## Crystals of space group P2_1 that contain cobalt: lattice parameter a, lattice parameter b and formation energy

The following table collects the lattice parameter a, lattice parameter b and formation energy for 15 crystals of space group P2_1 that contain cobalt. Every entry comes from a calculation with PBEsol in VASP.

```
crystal    a (Å)  b (Å)  formation energy (eV/atom)
Co2SbAsS2   5.63   5.63                     −0.4944
Co2As2PCl   5.55   5.55                     −0.3353
FeCoSn2     4.98   4.94                      0.0625
CoReGe2     4.80   4.68                     −0.0720
CoIrGe2     4.73   4.74                     −0.2405
Al2CoPt     4.71   4.75                     −0.7288
CoReSi2     4.64   4.55                     −0.4745
Ga2FeCo     4.63   4.57                     −0.1824
Al2CoCu     4.61   4.63                     −0.3906
CoNiGe2     4.60   4.61                     −0.2733
VCoSi2      4.59   4.47                     −0.5421
Al2CoNi     4.56   4.56                     −0.5366
CoPtSi2     4.55   4.64                     −0.5272
InCo2P      4.51   4.50                     −0.2188
FeCoSi2     4.41   4.40                     −0.6815
```

The lattice parameter b ranges from 4.40 Å for FeCoSi2 up to 5.63 Å for Co2SbAsS2. There is a clear tendency here: where the lattice parameter a is larger, the lattice parameter b is usually larger too. Compare CoReSi2 and CoPtSi2. CoReSi2 has the larger lattice parameter a, 4.64 Å against 4.55 Å. But its lattice parameter b, 4.55 Å, is smaller than the 4.64 Å of CoPtSi2.